Listed here are the lattice parameter a and minimum direct gap of 6 crystals of space group F-43m that contain oxygen, as obtained from PW91 calculations run in SIESTA. Unlike the other columns, the mean atomic mass is taken from the formula, not from the calculations.

```
crystal     a (Å)  minimum direct gap (eV)  mean atomic mass (u)
MgZnIn4O8  9.0939                      1.4                    48
CsClO4     7.9405                      5.2                    39
MgZnGa4O8  8.4825                      2.7                    35
ZrSiO4     8.3111                      5.2                    31
MgSc4ZnO8  8.8115                      3.6                    28
MgZnAl4O8  8.2009                      4.3                    23
```

Crystals with a larger lattice parameter a mostly have a smaller minimum direct gap. Compare ZrSiO4 with MgZnAl4O8. The lattice parameter a of ZrSiO4 is larger (8.3111 Å against 8.2009 Å), while its minimum direct gap is larger (5.2 eV against 4.3 eV), contrary to the tendency. Going down a group in the series MgZnAl4O8 4.3 eV, MgZnGa4O8 2.7 eV, MgZnIn4O8 1.4 eV, the minimum direct gap decreases at every step.

Calculations of this kind do not show whether all of these crystals can be made, and some of them exist only on paper.